All values of bulk modulus, elastic constant C11, minimum direct gap and shear modulus in this table come from PBEsol calculations performed with VASP 6.6.1 on 9 crystals of three elements.

| crystal | structure | bulk modulus (GPa) | C11 (GPa) | minimum direct gap (eV) | shear modulus (GPa) |
|---|---|---|---|---|---|
| BaSO4 | F-43m | 52.50 | 78.99 | 4.557 | 24.6 |
| AlGaO3 | R-3 | 230.36 | 422.56 | 4.189 | 117.3 |
| Cs4ZnCl6 | Im-3m | 12.35 | 20.27 | 4.086 | 7.8 |
| KPbF3 | cubic perovskite | 44.49 | 99.98 | 2.845 | 14.8 |
| ZrCdO3 | R3c | 176.66 | 297.95 | 2.577 | 66.8 |
| Rb2PtCl4 | P4/mmm | 12.85 | 24.14 | 1.958 | 7.6 |
| Zn3HgSe4 | P-4m2 | 61.87 | 99.95 | 0.448 | 24.1 |
| HfRhBi | half-Heusler | 141.27 | 217.54 | 0.302 | 56.0 |
| Al5Sb3P2 | R3m | 62.56 | 111.20 | 0.273 | 33.2 |

- Moving to entries with a higher bulk modulus, one usually finds that the shear modulus is higher as well.
- This does not hold for Rb2PtCl4 compared with Cs4ZnCl6. With a higher bulk modulus, 12.85 GPa versus 12.35 GPa, Rb2PtCl4 nonetheless has a lower shear modulus, 7.6 GPa versus 7.8 GPa.
- With 117.3 GPa, AlGaO3 shows the highest shear modulus in the table, while the lowest shear modulus, 7.6 GPa, belongs to Rb2PtCl4.
- Averaged over the 3 entries that contain oxygen, the shear modulus is 69.6 GPa, whereas the remaining crystals average 23.9 GPa.